## Elastic constant C44 and longitudinal speed of sound across crystals of space group I4_1/amd

The numbers below are calculated, not measured: elastic constant C44 and longitudinal speed of sound for 16 crystals of space group I4_1/amd, obtained with MACE-MPA-0 in MACE.

| crystal | C44 (GPa) | longitudinal speed of sound (km/s) |
|---|---|---|
| TaGaO4 | 68 | 6.7 |
| LiInSe2 | 18 | 3.5 |
| Sc2N | 97 | 7.7 |
| HfSiS4 | 41 | 5.2 |
| SrCrO4 | 20 | 4.7 |
| YScN2 | 117 | 8.4 |
| NbWSi4 | 163 | 7.8 |
| CoCu | 105 | 5.4 |
| TaBO4 | 159 | 7.7 |
| LaAsO4 | 40 | 5.6 |
| NbBS4 | 40 | 6.3 |
| ZnAu2O4 | 13 | 3.3 |
| TaAlO4 | 41 | 6.9 |
| FeCu | 90 | 5.2 |
| NaLaO2 | 43 | 5.4 |
| ThSiO4 | 57 | 6.0 |

Looking down the columns, crystals with a higher elastic constant C44 usually also show a higher longitudinal speed of sound. For CoCu and TaAlO4, the elastic constant C44 is 105 GPa and 41 GPa, and the longitudinal speed of sound is 5.4 km/s and 6.9 km/s. Here the crystal with the higher elastic constant C44 has the lower longitudinal speed of sound, against the tendency. In this set, NbWSi4 has the highest elastic constant C44, 163 GPa, and ZnAu2O4 the lowest, 13 GPa. In TaBO4 159 GPa, TaAlO4 41 GPa, TaGaO4 68 GPa, one element is replaced by heavier members of the same group, and the elastic constant C44 shows no steady trend.